**Mean nearest-neighbour distance and surface energy across a set of films with (100) faces that contain oxygen**

In MACE 0.3.16, with MACE-MPA-0, the mean nearest-neighbour distance and surface energy were calculated for 11 films with (100) faces that contain oxygen, and the table reports the results.

```
crystal,crystal structure,film,mean nearest-neighbour distance (Å),surface energy (J/m²)
Ga2O3(100),Pbcn,14.7 Å,1.9358,1.12
VO2(100),P4_2/mnm,4.6 Å,1.8428,0.83
MgCu2O3(100),Pmmn,8.1 Å,1.9068,0.79
Ca4P2O(100),I4/mmm,4.5 Å,2.5449,0.71
LiInO2(100),I4_1/amd,4.3 Å,2.1470,0.68
LaCuSeO(100),P4/nmm,4.1 Å,2.3381,0.55
AlCuO2(100),Pna2_1,5.2 Å,1.7867,0.55
LaTaO4(100),I-4m2,4.0 Å,1.9831,0.51
TiNbO4(100),Cmmm,6.6 Å,1.8921,0.51
NbSi2BiO8(100),I-4m2,10.3 Å,1.7402,0.40
NaAgO2(100),C2/m,8.4 Å,2.1377,0.25
```

The largest mean nearest-neighbour distance in the table belongs to Ca4P2O(100) (2.5449 Å), the smallest to NbSi2BiO8(100) (1.7402 Å). In this table, the surface energy and the mean nearest-neighbour distance show no clear relation.